Films that contain nitrogen: mean nearest-neighbour distance, electron affinity and ionisation energy

Below are the mean nearest-neighbour distance, electron affinity and ionisation energy of 10 films that contain nitrogen. The values are results of PBEsol calculations carried out with Quantum ESPRESSO.

```
crystal        crystal structure                     film  mean nearest-neighbour distance (Å)  electron affinity (eV)  ionisation energy (eV)
BN(110)              zinc blende                   19.1 Å                                 1.54                   4.288                     6.8
GaAlN2(010)               Pmc2_1                    5.4 Å                                 1.83                   3.528                     5.9
Y2AlGaN4(010)                 Cm                    5.2 Å                                 1.95                   2.546                     3.7
Li4NCl(11-20)               R-3m                    3.6 Å                                 1.95                   1.902                     2.8
ScGaN2(010)               Pmc2_1                   11.8 Å                                 1.98                   2.159                     3.9
Sc2InN3(001)                   –  10 Å, Sc at the surface                                 2.14                   3.076                     3.8
YSc4N5(100)                 I4/m                   10.8 Å                                 2.14                   3.300                     3.5
InAlN2(110)                I-42d                    8.3 Å                                 1.92                   4.388                     5.3
AlBN2(010)                Pmn2_1                   15.1 Å                                 1.64                   4.603                     4.7
ScInN2(110)               P4/mmm                    4.6 Å                                 2.18                   3.795                     3.8
```

With 2.18 Å, ScInN2(110) has the largest mean nearest-neighbour distance in the table, while BN(110) has the smallest, 1.54 Å. For most crystals in the table, a larger mean nearest-neighbour distance corresponds to a lower ionisation energy. ScInN2(110) has a larger mean nearest-neighbour distance than Li4NCl(11-20) (2.18 Å against 1.95 Å), but its ionisation energy is higher (3.8 eV against 2.8 eV).